Crystals that contain titanium, density and Fermi velocity from calculation

We report calculated density and Fermi velocity for 7 crystals that contain titanium. Calculations used PBEsol in CP2K.

```
crystal  structure  density (g/cm³)  mean Fermi velocity (×10⁵ m/s)
TiRe     CsCl type            13.25                             6.2
TiInAu2    Heusler            13.07                             4.0
HfTiSi2       Pmmm             7.44                             4.6
TiAlCu2     P4/mmm             6.19                             4.9
TiVCN          R3m             5.70                             4.4
TiGe     NiAs type             5.65                             3.2
Li2TiAl    Heusler             2.52                             3.4
```

The density of TiRe, 13.25 g/cm³, is the maximum of the set. The minimum, 2.52 g/cm³, belongs to Li2TiAl. A higher density is mostly accompanied by a higher Fermi velocity. Compared with TiAlCu2, TiInAu2 has a higher density (13.07 g/cm³ against 6.19 g/cm³), while its Fermi velocity is lower (4.0 ×10⁵ m/s against 4.9 ×10⁵ m/s). Despite similar density (13.25 g/cm³ for TiRe, 13.07 g/cm³ for TiInAu2), the Fermi velocity differs markedly: 6.2 ×10⁵ m/s against 4.0 ×10⁵ m/s.